Point defects in crystals that contain selenium: defect formation energy and gap between filled and empty levels

The table lists the defect formation energy and gap between filled and empty levels of 9 point defects in crystals that contain selenium, which we calculate with PBEsol in VASP 6.6.1.

```
crystal        crystal structure                                                defect  defect formation energy (eV)  gap between filled and empty levels (eV)
MgZnSe2                      R3m                     Zn interstitial, cell of 29 atoms                          2.39                                      0.87
Mg4Hg2Te3Se3                P3m1     Te-on-Se antisite (site 1 of 3), cell of 48 atoms                          0.33                                      0.00
Zn3Te2Se                    P3m1     Se-on-Te antisite (site 2 of 4), cell of 36 atoms                         -0.53                                      0.51
ZnIn2Se4                     I-4            In vacancy (site 1 of 2), cell of 34 atoms                          3.77                                      0.14
Zn2Hg3Te4Se                  R3m  Zn vacancy (next to 3 Se and 1 Te), cell of 29 atoms                          1.58                                      0.00
CdCu2SiSe4                   I-4            Cu vacancy (site 2 of 2), cell of 31 atoms                          0.33                                      0.00
CdCu2GeSe4                 I-42m                          Cd vacancy, cell of 31 atoms                          1.63                                      0.00
GeSnBi4Te4Se4                  –     Se vacancy (site 1 of 4), sheet, cell of 27 atoms                          1.66                                      0.15
Ge6TeSe2S3                  P3m1      Te-on-S antisite (site 2 of 3), cell of 36 atoms                          0.64                                      0.24
```

The gap between filled and empty levels does not follow the defect formation energy in any clear way here. Averaged over the 4 crystals that contain zinc, the gap between filled and empty levels comes to 0.38 eV, against 0.08 eV for the rest. The study treats neutral defects only and takes the pure elements as the source and sink of exchanged atoms.